**Crystals that contain silver: reflectance at 589 nm, extinction coefficient at 589 nm and refractive index at 193 nm**

Listed are 8 crystals that contain silver with their reflectance at 589 nm, extinction coefficient at 589 nm and refractive index at 193 nm, as calculated with r2SCAN (shifted to the HSE06 gap) in VASP.

```
crystal	reflectance at 589 nm (%)	extinction coefficient at 589 nm	refractive index at 193 nm
ScAgO2 (R-3m)	15	0.000	2.054
ScAl2Ag3O6 (C2/m)	15	0.000	1.774
Sc2AlAg3O6 (C2/m)	15	0.000	1.898
CaAgAuSiS4 (C2)	19	0.001	2.402
CaAg2SiS4 (I222)	19	0.006	2.349
AgGaS2 (I-42d)	19	0.001	2.459
Ga4InAg3S8 (P4/m)	21	0.546	2.281
MgAg2SnSe4 (I-4)	24	0.277	2.484
```

The reflectance at 589 nm broadly follows the refractive index at 193 nm: crystals whose refractive index at 193 nm is higher mostly have a higher reflectance at 589 nm. The tendency does not hold for CaAgAuSiS4 and Ga4InAg3S8: the refractive index at 193 nm of CaAgAuSiS4 is higher (2.402 against 2.281), while its reflectance at 589 nm is lower (19 % against 21 %).